The following 19 crystals that contain gallium were calculated with r2SCAN0 in the unnamed plane-wave code, and the table gives their band gaps. All calculations used geometries relaxed beforehand with PBEsol. The column of mean atomic mass is included for reference and is determined by composition alone.

```
crystal        structure  mean atomic mass (u)  band gap (eV)
Al2Ga4Sb3P3           Pm                 65.92          1.183
YSc3Ga2N6           P3m1                 37.27          2.198
Ga2CuAgSe4           I-4                 78.34          2.203
GaCuSe2            I-42d                 72.80          2.271
GaAgSe2            I-42d                 83.88          2.278
GaAs         zinc blende                 72.32          2.294
GaInN2                Cm                 53.14          2.483
Sc3GaN4             Pmmm                 32.58          2.584
YAl3Ga2N6           P3m1                 32.78          2.599
Al2GaIn2P5           R3m                 50.82          2.774
YGa2In3N6           P3m1                 54.74          2.805
Sc4Ga3InN8          P2/m                 38.49          2.861
AlGa2InO6             R3                 37.72          5.589
ScAlGaInO6            R3                 35.25          5.958
Al2GaInO6             R3                 33.45          6.055
Sc2GaInO6             R3                 37.04          6.077
LuAlGa2O6             R3                 43.74          6.523
ScAlGa2O6             R3                 30.74          7.008
GaPO4                I-4                 27.45          7.899
```

- A higher mean atomic mass mostly goes with a smaller band gap in this set.
- The tendency does not hold for LuAlGa2O6 compared with Sc3GaN4. With a higher mean atomic mass (43.74 u, against 32.58 u for Sc3GaN4), LuAlGa2O6 has a larger band gap, 6.523 eV against 2.584 eV.
- A further exception is YGa2In3N6. Its mean atomic mass is higher than that of YSc3Ga2N6 (54.74 u against 37.27 u), yet its band gap is larger (2.805 eV against 2.198 eV).